### Mean nearest-neighbour distance, formation energy, minimum direct gap and density of crystals that contain titanium

The values in the following table are mean nearest-neighbour distance, formation energy, minimum direct gap and density for 18 crystals that contain titanium, all computed with PBEsol in the unnamed code.

```
crystal                mean nearest-neighbour distance (Å)  formation energy (eV/atom)  minimum direct gap (eV)  density (g/cm³)
ZrHfTi2Se8 (Pm)                                      2.602                       -1.14                     0.16            6.541
TiCdCu2S4 (I-42m)                                    2.306                       -0.73                     0.81            4.424
Ti2Pt2SiGe (R3m)                                     2.525                       -0.94                     1.20            9.583
TiNiSi (half-Heusler)                                2.389                       -0.82                     1.29            5.326
HfTiO4 (P4/mmm)                                      2.115                       -3.15                     1.38            8.097
Ti2GeSnO6 (P4/mmm)                                   2.084                       -2.17                     1.38            5.493
TiSnPb2O6 (P4/mmm)                                   2.130                       -1.89                     1.82            8.790
KScTi2O6 (P4/mmm)                                    2.051                       -2.88                     1.83            4.105
ZrTiPb2O6 (I4/m)                                     2.110                       -2.44                     2.23            8.320
HfTiO4 (Cmmm)                                        1.982                       -3.28                     2.27            7.056
SrTi2PbO6 (Amm2)                                     2.015                       -2.82                     2.51            6.698
HfTi3O8 (P-42m)                                      1.902                       -3.14                     2.55            6.254
HfTiGe2O8 (I-4)                                      1.828                       -2.49                     2.70            7.024
HfTiO4 (P2/c)                                        1.944                       -3.31                     2.92            6.370
Sr2TiSnO6 (I4/m)                                     2.089                       -2.78                     3.10            5.831
Ca2TiSnO6 (Fm-3m)                                    2.101                       -2.67                     3.24            4.683
ThTi2O6 (C2/m)                                       1.934                       -3.41                     3.27            6.158
Ti3SiO8 (C2)                                         1.726                       -2.97                     3.50            1.881
```

The minimum direct gap is largest for Ti3SiO8, with 3.50 eV, and smallest for ZrHfTi2Se8, with 0.16 eV. There is a tendency for the minimum direct gap to go down as the mean nearest-neighbour distance goes up, with some exceptions. The tendency does not hold for Ca2TiSnO6 and HfTiO4 (Cmmm). Although Ca2TiSnO6 has the larger mean nearest-neighbour distance, 2.101 Å compared with 1.982 Å, its minimum direct gap of 3.24 eV is larger than the 2.27 eV of HfTiO4 (Cmmm). Although Ti2GeSnO6 and Sr2TiSnO6 share nearly the same mean nearest-neighbour distance (2.084 Å, 2.089 Å), they differ clearly in minimum direct gap (1.38 eV, 3.10 eV).